Point defects in crystals that contain nitrogen compared by change in volume per atom and maximum gap near the Fermi level

Calculated values of change in volume per atom and maximum gap near the Fermi level for 18 point defects in crystals that contain nitrogen are collected in the table. The calculations used PBEsol in VASP.

| crystal | crystal structure | defect | change in volume (%) | max. gap near the Fermi level (eV) |
|---|---|---|---|---|
| BN | zinc blende | P-doped, cell of 54 atoms | 3.395 | 3.4 |
| GaAl3N4 | Pm | Mg-doped, cell of 32 atoms | 1.371 | 3.3 |
| Si3Ge3N8 | Pm | B-doped, cell of 28 atoms | -2.275 | 3.3 |
| Si4GeSnN8 | P1 | Ga-doped, cell of 28 atoms | 1.792 | 2.4 |
| GeN2 | Pa-3 | C-doped, cell of 24 atoms | 1.270 | 2.0 |
| AlGa7N8 | Cm | 6.25% C | 0.651 | 1.8 |
| Al2GaInN4 | P-42m | Sn-doped, cell of 32 atoms | 0.866 | 1.7 |
| ScGaInN3 | P3m1 | 3.7% O | 0.444 | 1.6 |
| YScInN3 | Imm2 | O-doped, cell of 30 atoms | -0.080 | 1.2 |
| ScInN2 | Pmm2 | Sn-doped, cell of 24 atoms | 0.196 | 1.1 |
| Al2InN3 | P3m1 | Cd-doped, cell of 48 atoms | -0.113 | 0.9 |
| InAlN2 | Cm | 12.5% O | 1.034 | 0.8 |
| MgGa2GeN4 | Pmm2 | Bi-doped, +2% biaxial strain in the (001) plane, cell of 32 atoms | 2.836 | 0.8 |
| GaAlN2 | P3m1 | 12.5% C | 1.186 | 0.8 |
| Nb2Ag2N3F3 | C2 | 25% Co | 0.605 | 0.3 |
| Mg3BN3 | P6_3/mmc | Te-doped, cell of 42 atoms | 2.921 | 0.3 |
| AlGaIn2N4 | P3m1 | Sn-doped, cell of 32 atoms | 2.860 | 0.3 |
| Sc4GaN5 | R-3m | Al-doped, cell of 40 atoms | -0.484 | 0.2 |

With 3.395 %, P-doped BN has the largest change in volume per atom in the table, while B-doped Si3Ge3N8 has the smallest, -2.275 %. The maximum gap near the Fermi level does not follow the change in volume per atom in any clear way across these crystals. A mean change in volume per atom of 0.019 % belongs to the 4 crystals that contain scandium. For the remaining crystals it is 1.314 %.